Using rigid-ion Morse in LAMMPS, we calculated the shear modulus, mean nearest-neighbour distance and longitudinal speed of sound of 9 crystals of space group Cmcm, and the results are listed below.

| crystal | shear modulus (GPa) | mean nearest-neighbour distance (Å) | longitudinal speed of sound (km/s) |
|---|---|---|---|
| BaCaZr2O6 | 92.0 | 2.20 | 7.30 |
| ZnGe2O5 | 89.6 | 1.82 | 7.40 |
| MgGe2O5 | 87.6 | 1.82 | 7.87 |
| Al2SnO5 | 84.7 | 1.84 | 7.89 |
| Sc2SnO5 | 70.7 | 2.03 | 7.65 |
| MgZr2O5 | 68.7 | 2.04 | 7.67 |
| Li4SiO4 | 44.2 | 1.78 | 8.64 |
| Li4SnO4 | 36.7 | 1.96 | 6.28 |
| Ba2SrO3 | 29.3 | 2.66 | 4.13 |

A larger mean nearest-neighbour distance mostly comes with a lower longitudinal speed of sound in this table, though not in every case. Exceptions exist. For MgZr2O5, the mean nearest-neighbour distance is 2.04 Å and the longitudinal speed of sound 7.67 km/s, for ZnGe2O5 they are 1.82 Å and 7.40 km/s, so the mean nearest-neighbour distance of MgZr2O5 is larger while its longitudinal speed of sound is higher. Of all entries, Li4SiO4 has the highest longitudinal speed of sound at 8.64 km/s, and Ba2SrO3 has the lowest longitudinal speed of sound at 4.13 km/s.